This table gives volume per atom, density and minimum direct gap for 12 crystals that contain phosphorus. None of these values are measured. They come from r2SCAN+D3(BJ) calculations carried out in GPAW.

\begin{tabular}{lrrr}
\hline
crystal & volume per atom (Å³) & density (g/cm³) & minimum direct gap (eV) \\
\hline
In2AsP (R3m) & 26.60 & 5.24 & 0.6 \\
GaInSbP (P3m1) & 26.80 & 5.22 & 0.4 \\
GaInAsP (R3m) & 23.98 & 5.03 & 0.4 \\
CuAsPCl (P3m1) & 18.61 & 4.57 & 0.8 \\
AlIn3P4 (Cm) & 23.98 & 4.29 & 1.6 \\
CaZn2P2 (P-3m1) & 18.62 & 4.15 & 1.5 \\
B3AsP2 (I-4m2) & 12.17 & 3.85 & 1.2 \\
AlGaInP3 (P3m1) & 21.91 & 3.85 & 1.6 \\
InPS4 (I222) & 25.31 & 3.00 & 2.5 \\
Al2GaP3 (Cc) & 20.32 & 2.95 & 2.3 \\
CaMg2PN (P4/mmm) & 16.32 & 2.72 & 0.8 \\
Li3P (Fm-3m) & 12.68 & 1.70 & 4.1 \\
\hline
\end{tabular}

The density and the minimum direct gap tend to move in opposite directions here: a higher density usually comes with a smaller minimum direct gap. AlIn3P4 and CaMg2PN go against this trend. AlIn3P4 has the higher density of the two (4.29 g/cm³ against 2.72 g/cm³), yet its minimum direct gap (1.6 eV) is larger than that of CaMg2PN (0.8 eV). If we separate out the 4 crystals that contain arsenic, their mean minimum direct gap comes to 0.8 eV, against 1.8 eV for the rest.